# Table of bulk modulus, shear modulus and mean nearest-neighbour distance for crystals that contain vanadium

The following table gives calculated values of bulk modulus, shear modulus and mean nearest-neighbour distance for 9 crystals that contain vanadium. All calculations used PET-OMat-S and were run in UPET.

| crystal | bulk modulus (GPa) | shear modulus (GPa) | mean nearest-neighbour distance (Å) |
|---|---|---|---|
| VPt2 (Immm) | 233.0 | 108 | 2.705 |
| HfVCN (P4/mmm) | 253.4 | 177 | 2.154 |
| TaNbVN3 (P3) | 286.3 | 155 | 2.035 |
| ZrVNi4 (C2/m) | 163.0 | 55 | 2.490 |
| TaVO4 (Pnc2) | 192.3 | 81 | 1.965 |
| ZrHfV2H8 (R-3m) | 142.0 | 29 | 1.883 |
| VGaGe2 (P3m1) | 60.1 | 12 | 2.518 |
| Sc3V3N8 (P-6) | 124.6 | 20 | 1.840 |
| Sc2V2CuPt (P4/mmm) | 96.2 | 33 | 2.744 |

In general, the higher the shear modulus, the higher the bulk modulus, although the trend is not strict. An exception: HfVCN has a higher shear modulus than TaNbVN3 (177 GPa and 155 GPa), but the bulk modulus of HfVCN, 253.4 GPa, is lower than that of TaNbVN3, 286.3 GPa. The 3 crystals that contain nitrogen have a mean bulk modulus of 221.4 GPa. The others have a mean of 147.8 GPa. At one end of the bulk modulus range stands TaNbVN3 with 286.3 GPa. At the other end stands VGaGe2 with 60.1 GPa.